## Calculated net spin moment per atom and density of states near the Fermi level of crystals that contain oxygen

The values in the table were not taken from experiment but calculated with WC in GPAW: they gave the net spin moment per atom and density of states near the Fermi level of 9 crystals that contain oxygen. The structures used here had first been relaxed with a different method, PBEsol.

```
crystal    structure  net moment per atom (μB)  DOS within 0.2 eV of the Fermi level (states/eV per atom)
Sr2CoWO6       Fm-3m                      0.30                                                      0.432
Ti3InO6           R3                      0.27                                                      0.555
Ti2MnFeO6         R3                      0.10                                                      0.401
Sr2TiReO6      Fm-3m                      0.00                                                      0.412
Sr2CuWO6       Fm-3m                      0.10                                                      0.192
Ce2AuO4       I4/mmm                      0.23                                                      1.686
Ba2RuSnO6      Fm-3m                      0.21                                                      0.451
LaInNi2O6         R3                      0.08                                                      0.377
VO2         P4_2/mnm                      0.33                                                      0.495
```

Crystals with a larger net spin moment per atom mostly had a higher density of states near the Fermi level as well, though the tendency was not strict. This did not hold for Sr2CuWO6 and Sr2TiReO6. Although the net spin moment per atom was larger for Sr2CuWO6 (0.10 μB) than for Sr2TiReO6 (0.00 μB), the density of states near the Fermi level of Sr2CuWO6 (0.192 states/eV per atom) was lower than that of Sr2TiReO6 (0.412 states/eV per atom). The density of states near the Fermi level was highest for Ce2AuO4 and lowest for Sr2CuWO6, with values of 1.686 states/eV per atom and 0.192 states/eV per atom.

The calculations said nothing about whether every one of these crystals can be synthesised. Some are known only as predictions.